### Results for crystals of space group I4/m: elastic constant C44 and shear modulus

The table lists elastic constant C44 and shear modulus for 10 crystals of space group I4/m, calculated with SevenNet-0 in SevenNet 0.13.0.

```
crystal,C44 (GPa),shear modulus (GPa)
Zr4HfSe10,11.69,20.1
HfTi4N4,95.25,114.7
Sr2LiRuO6,30.20,31.9
Zr4HfS10,16.28,27.4
Cd4HgO5,42.47,37.0
Ni2CuPt12,70.95,44.2
CrNi4,105.88,67.7
Na4TaO4,22.14,17.3
Na4PtO4,15.13,10.5
FeNi2Pt12,72.72,44.0
```

Broadly, a crystal with a higher elastic constant C44 also has a higher shear modulus. Compared with HfTi4N4, CrNi4 has a higher elastic constant C44 (105.88 GPa, 95.25 GPa) and still a lower shear modulus (67.7 GPa, 114.7 GPa). Mean shear modulus: 24.2 GPa for the 4 crystals that contain oxygen, 53.0 GPa for the others.